Below are the maximum atomic spin moment and maximum gap near the Fermi level of 7 point defects in crystals that contain silicon. Each value comes from a vdW-DF calculation carried out in SIESTA 5.4.2. The crystal structures had been relaxed beforehand with a different method, PBEsol.

| crystal | crystal structure | defect | max. spin moment of an atom (μB) | max. gap near the Fermi level (eV) |
|---|---|---|---|---|
| ZnSiN2 | R3m | N vacancy (next to 1 Si), cell of 27 atoms | 0.23 | 1.2 |
| Mg2SiGeN4 | P2_1 | C-doped, cell of 32 atoms | 0.68 | 2.7 |
| ScInSi2O7 | C2 | 7.14% N | 0.75 | 2.0 |
| Hf2SiGeO8 | I-4m2 | 12.5% N | 0.81 | 3.1 |
| HfSi3O8 | C2/m | 6.25% N | 0.83 | 2.1 |
| Al2SiO5 | P-1 | Si vacancy (site 1 of 2), cell of 31 atoms | 0.90 | 4.6 |
| Si3N4 | P6_3/m | Si vacancy, cell of 27 atoms | 0.91 | 3.6 |

Of the crystals in the table, the Si vacancy in Al2SiO5 has the largest maximum gap near the Fermi level, at 4.6 eV, while the N vacancy in ZnSiN2 has the smallest, at 1.2 eV. Crystals with a larger maximum gap near the Fermi level tend to have a larger maximum atomic spin moment as well. One exception is C-doped Mg2SiGeN4, which has a larger maximum gap near the Fermi level than ScInSi2O7 with 7.14% N (2.7 eV against 2.0 eV) but a smaller maximum atomic spin moment (0.68 μB against 0.75 μB).